Calculations with PBE in Quantum ESPRESSO 7.5 were made for 9 crystals of space group R-3m, and the maximum zone-centre phonon frequency without LO shift, band gap, birefringence and density obtained from them are listed below.

| crystal | max. phonon at Γ, no LO shift (cm⁻¹) | band gap (eV) | birefringence, extraordinary less ordinary index | density (g/cm³) |
|---|---|---|---|---|
| MgGeN2 | 652.8 | 2.3 | -0.2235 | 5.330 |
| LiGaO2 | 553.4 | 3.8 | -0.1706 | 4.924 |
| CsNaF2 | 253.9 | 5.5 | -0.0268 | 4.000 |
| MgSiN2 | 751.0 | 4.2 | -0.0703 | 3.875 |
| NaAgCl2 | 175.0 | 2.5 | -0.0631 | 3.696 |
| SrCN2 | 2032.1 | 3.2 | 0.4450 | 3.026 |
| Na2BrCl | 197.3 | 4.1 | -0.0061 | 2.643 |
| B6P | 1050.3 | 2.5 | 0.0000 | 2.601 |
| CaCN2 | 2029.5 | 3.6 | 0.5009 | 2.249 |

Of all the crystals listed, CaCN2 had the highest birefringence and MgGeN2 the lowest. As a tendency, the density decreased across the table as the birefringence increased. This did not hold for CsNaF2 and MgSiN2. The birefringence of CsNaF2 was higher (-0.0268 against -0.0703), while its density was higher (4.000 g/cm³ against 3.875 g/cm³).